Calculated mean nearest-neighbour distance, minimum optical phonon frequency, density and maximum zone-centre phonon frequency without LO shift for crystals that contain aluminium

We now look at 6 crystals that contain aluminium. Their mean nearest-neighbour distance, minimum optical phonon frequency, density and maximum zone-centre phonon frequency without LO shift, as given below, come from PBE calculations carried out in GPAW.

| crystal | mean nearest-neighbour distance (Å) | min. optical phonon at Γ (cm⁻¹) | density (g/cm³) | max. phonon at Γ, no LO shift (cm⁻¹) |
|---|---|---|---|---|
| ZnAl2Pd (Heusler) | 2.69 | 80 | 6.231 | 224.4 |
| SrAl2 (cubic Laves) | 3.10 | 129 | 3.288 | 282.1 |
| Al4CuRh (I422) | 2.57 | 134 | 4.938 | 339.2 |
| YAlN2 (P4/mmm) | 2.29 | -304 | 4.895 | 594.1 |
| AlGaBAs3 (P3m1) | 2.29 | 59 | 4.490 | 614.2 |
| YAlO3 (I4/mcm) | 1.98 | -181 | 5.271 | 773.8 |

There is a general tendency for the maximum zone-centre phonon frequency without LO shift to be lower in crystals whose mean nearest-neighbour distance is larger. An exception appears with SrAl2 and ZnAl2Pd. The maximum zone-centre phonon frequency without LO shift of SrAl2 is higher (282.1 cm⁻¹, against 224.4 cm⁻¹ for ZnAl2Pd), even though SrAl2 has the larger mean nearest-neighbour distance (3.10 Å, against 2.69 Å). Among these crystals, SrAl2 has the largest mean nearest-neighbour distance, at 3.10 Å, and YAlO3 the smallest mean nearest-neighbour distance, at 1.98 Å. Some of the phonon frequencies in the table are listed as negative numbers. By convention, these are imaginary frequencies, and their presence means the structure is not stable as it stands.